# Table of sheets that contain sulfur with their computed band gap and effective electron mass

For 12 sheets that contain sulfur we calculated the band gap and effective electron mass with r2SCAN in VASP, and the table collects the results.

| crystal | band gap (eV) | electron mass (mₑ) |
|---|---|---|
| Bi6Te4Se4S | 1.162 | 0.121 |
| As6Te4Se4S | 1.106 | 0.128 |
| Sb6Te4Se4S | 0.836 | 0.129 |
| Ga4Se3S | 2.480 | 0.249 |
| AlGa3In4Se2S6 | 2.378 | 0.256 |
| Ga8Se5S3 | 2.570 | 0.267 |
| Al3GaIn4Se2S6 | 2.496 | 0.337 |
| Pt3Se2S4 | 1.888 | 0.375 |
| Al8Te4Se3S | 1.873 | 0.456 |
| Mo4TeSeS6 | 1.597 | 0.479 |
| Mo4Te3Se4S | 1.363 | 0.608 |
| ZrSn2SeS5 | 1.159 | 0.695 |

In this table there is no clear connection between the band gap and the effective electron mass. Bi6Te4Se4S (1.162 eV) and ZrSn2SeS5 (1.159 eV) are close in band gap. In effective electron mass they are clearly apart, at 0.121 mₑ and 0.695 mₑ.